### Calculated density, lattice parameter c, volume per atom and formation energy of crystals of space group Pmn2_1 that contain tin

Here the density, lattice parameter c, volume per atom and formation energy of 13 crystals of space group Pmn2_1 that contain tin are shown. Each value was calculated in the unnamed code, with r2SCAN as the method.

| crystal | density (g/cm³) | c (Å) | volume per atom (Å³) | formation energy (eV/atom) |
|---|---|---|---|---|
| CoAgSn2 | 8.6 | 6.9652 | 19.614 | 0.2384 |
| NiAg2Sn | 9.9 | 5.9816 | 16.548 | 0.1048 |
| CuAg2Sn | 9.6 | 5.9503 | 17.284 | 0.0845 |
| Ge7Sn | 5.4 | 7.0754 | 24.324 | 0.0551 |
| SiGe2Sn | 4.9 | 5.8253 | 24.724 | 0.0524 |
| Ge3Sn | 5.4 | 7.2090 | 25.715 | 0.0524 |
| AuSnSb | 9.4 | 6.7660 | 25.815 | -0.1012 |
| NiSnSb | 8.0 | 6.5052 | 20.779 | -0.1416 |
| Cu2HgSnS4 | 5.6 | 6.4504 | 21.331 | -0.4017 |
| PtSnSb | 10.2 | 6.7264 | 23.547 | -0.4873 |
| ZnAg2SnS4 | 4.8 | 6.6422 | 22.968 | -0.5070 |
| SrSn2PbO6 | 7.8 | 5.7543 | 13.379 | -2.0313 |
| VSnO4 | 5.4 | 4.9079 | 12.055 | -2.1212 |

It can be seen that lattice parameter c and volume per atom mostly rise together: the crystals with a larger lattice parameter c usually have a larger volume per atom. The trend does not hold everywhere. Compared with SiGe2Sn, CoAgSn2 has a larger lattice parameter c (6.9652 Å against 5.8253 Å), but its volume per atom is smaller (19.614 Å³ against 24.724 Å³). For Ge3Sn, the lattice parameter c is largest in the table, at 7.2090 Å. For VSnO4, it is smallest, at 4.9079 Å.